# A table of crystals that contain rhodium with their Fermi velocities

Calculations with LDA in FLEUR MaX-R8.1 supply the Fermi velocities of 13 crystals that contain rhodium, and these values make up the table below. Before these calculations, the structures were relaxed with a different method, r2SCAN. The column of mean atomic masses is derived from the formulas and not from the calculations.

```
crystal      structure  mean Fermi velocity (×10⁵ m/s)  mean atomic mass (u)
LiYbRhSb         F-43m                            0.57                   101
Pt3Rh       Cu3Au type                            3.48                   172
TiRh         CsCl type                            3.50                    75
PtRh3       Cu3Au type                            4.11                   126
HfRh3       Cu3Au type                            4.24                   122
Al2RhIr        Heusler                            4.39                    87
RhW               Pmma                            5.29                   143
ZrRh         CsCl type                            5.50                    97
RhIr              R-3m                            6.07                   148
Rh2Sb     antifluorite                            6.96                   109
RhW             P4/mmm                            7.52                   143
RhGe       zinc blende                            8.27                    88
Rh2P      antifluorite                            8.62                    79
```

For these crystals, knowing the Fermi velocity tells us little about the mean atomic mass. Although the Fermi velocity of Pt3Rh, 3.48 ×10⁵ m/s, is close to that of TiRh, 3.50 ×10⁵ m/s, their mean atomic masses differ clearly: 172 u against 75 u. Of the crystals in the table, Rh2P has the highest Fermi velocity, at 8.62 ×10⁵ m/s, and LiYbRhSb the lowest, at 0.57 ×10⁵ m/s.